For 11 crystals that contain bromine, the band gaps were calculated with LAK using VASP 6.6.1, and the results are collected in the following table. The atomic positions and cell shapes were optimized in advance with another method, r2SCAN. The mean atomic mass is not a result of the calculations. It follows directly from the chemical formula.

```
crystal	structure	band gap (eV)	mean atomic mass (u)
RbBrO3	R3m	4.39	42.7
CsAlBr2Cl2	R3m	1.44	65.1
K2GeBr6	P4/mnc	1.52	70.0
CsYBr2Cl2	R3m	4.66	75.4
Cs2BaSnBr2Cl4	I4/mmm	3.59	82.3
KLiSn4Br10	I422	2.81	82.5
Cs3BrCl2	P-3m1	4.81	91.6
Pd2Sb2PBr	P2_1	0.00	94.5
Cs2PtBr6	Fm-3m	1.73	104.5
TlPbBr3	R-3c	2.94	130.3
Tl6Br5Cl	C2/m	2.55	138.4
```

The band gap does not follow the mean atomic mass in any evident way here.